### Table of maximum zone-centre phonon frequency without LO shift, lattice parameter c and minimum optical phonon frequency for crystals of space group I-42m that contain oxygen

For 17 crystals of space group I-42m that contain oxygen I calculated the maximum zone-centre phonon frequency without LO shift, lattice parameter c and minimum optical phonon frequency with PBEsol, running the calculations in the unnamed code. The results are in the table that follows. Unlike the other columns, the mean atomic mass follows from the formula alone.

```
crystal    max. phonon at Γ, no LO shift (cm⁻¹)  mean atomic mass (u)  c (Å)  min. optical phonon at Γ (cm⁻¹)
KTl2AsO4                                 747.15                    73   6.85                             50.9
LaYAl2O6                                 757.37                    38   7.54                           -123.9
LaAl2BiO6                                741.05                    50   7.61                           -123.1
SrCaTi2O6                                816.63                    32   7.81                            -87.8
KLaTi2O6                                 801.23                    37   7.84                            -56.5
SrCaRu2O6                                687.64                    43   7.86                           -130.6
SrLaTi2O6                                737.82                    42   7.87                            -41.3
BaCaTi2O6                                784.33                    37   7.87                           -114.3
Cs3NbO8                                  908.81                    52   8.19                             34.6
CaZr2PbO6                                790.88                    53   8.32                           -138.5
KLaHf2O6                                 798.42                    63   8.32                            -90.7
SrLaZr2O6                                705.19                    50   8.39                           -103.3
Ga4CN2O                                  765.25                    42   9.20                            164.2
Hf3TiO8                                  736.16                    59  10.35                             67.8
Zr2HfTiO8                                733.36                    45  10.36                            100.9
Ta3GeO8                                  743.30                    62  10.52                           -111.8
TiSn3O8                                  706.57                    44  10.67                           -103.4
```

If I sort the crystals by minimum optical phonon frequency, the lattice parameters c show no clear pattern along the list. Averaged over the 4 crystals that contain calcium, the minimum optical phonon frequency is -117.8 cm⁻¹, compared with -25.8 cm⁻¹ for the remaining crystals. In the table below I list a negative frequency wherever the calculation gave an imaginary one. An imaginary frequency means that the structure is not stable in this form.